## Crystals that contain carbon: volume per atom, density and density of states near the Fermi level

Here is a table of 8 crystals that contain carbon with their volume per atom, density and density of states near the Fermi level, all calculated with r2SCAN in VASP 6.6.1.

| crystal | structure | volume per atom (Å³) | density (g/cm³) | DOS within 0.2 eV of the Fermi level (states/eV per atom) |
|---|---|---|---|---|
| HfVCN | R3m | 10.4 | 10.2 | 0.439 |
| HfTiNb2C2N2 | P3m1 | 10.9 | 8.8 | 0.203 |
| Si5C | I-4m2 | 16.5 | 2.6 | 0.031 |
| Hf2MoCN2 | P-3m1 | 11.3 | 12.0 | 0.367 |
| ScTaC2 | Pmmn | 11.7 | 8.8 | 0.115 |
| HfTi3C4 | Pmmm | 11.3 | 6.8 | 0.252 |
| WSiC2 | R3m | 11.6 | 8.4 | 0.376 |
| Si5GeC4 | I-4m2 | 11.9 | 3.6 | 0.142 |

The highest density in the table belongs to Hf2MoCN2 (12.0 g/cm³), and the lowest to Si5C (2.6 g/cm³). The volume per atom and the density broadly run in opposite directions here. A larger volume per atom usually means a lower density, though not in every case. The trend does not hold everywhere. ScTaC2 has a larger volume per atom than HfTi3C4 (11.7 Å³ vs. 11.3 Å³), and still its density (8.8 g/cm³) is higher than that of HfTi3C4 (6.8 g/cm³). ScTaC2 is the denser crystal even though each of its atoms occupies more space than in HfTi3C4. Its atoms are simply heavier, at 62.48 u on average against 46.27 u. Because density is mean atomic mass over volume per atom, this is enough to put ScTaC2 ahead. Splitting the table helps here: the 3 crystals that contain silicon average 4.9 g/cm³ in density, the others 9.3 g/cm³. Compare ScTaC2 with Si5GeC4: the volume per atom is 11.7 Å³ versus 11.9 Å³, nearly equal, but the density is 8.8 g/cm³ versus 3.6 g/cm³.